The following table reports calculated longitudinal speed of sound and bulk modulus for 9 crystals that contain oxygen, obtained with MACE-MPA-0 in MACE 0.3.16.

```
crystal             longitudinal speed of sound (km/s)  bulk modulus (GPa)
TiSiO4 (I-4m2)                                   9.302                 207
CeO (rock salt)                                  5.739                 183
La4HfTi3O14 (R-3m)                               6.854                 179
Mg2Ga3InO8 (R-3m)                                6.865                 153
Mg2ZnCdO4 (P-4m2)                                5.787                 105
ScAu2BiO4 (P-3m1)                                3.841                  99
LiAgO (P4/mmm)                                   4.799                  78
Li4GeO4 (P-1)                                    6.718                  73
Cu3PO4F3 (R3)                                    3.657                  31
```

The bulk modulus ranges from 31 GPa for Cu3PO4F3 to 207 GPa for TiSiO4. For the majority of entries, a crystal whose longitudinal speed of sound is higher than that of another also has a higher bulk modulus. This trend is not without exceptions. Mg2Ga3InO8 has a higher longitudinal speed of sound than CeO (6.865 km/s against 5.739 km/s), yet its bulk modulus is lower (153 GPa against 183 GPa). The same kind of exception also holds for Li4GeO4 and ScAu2BiO4, where the longitudinal speed of sound of Li4GeO4 (6.718 km/s) is higher than that of ScAu2BiO4 (3.841 km/s), although the bulk modulus of Li4GeO4 (73 GPa) is lower than the 99 GPa of ScAu2BiO4. Although the longitudinal speed of sound is almost identical for CeO (5.739 km/s) and Mg2ZnCdO4 (5.787 km/s), the bulk modulus differs markedly, at 183 GPa and 105 GPa, respectively.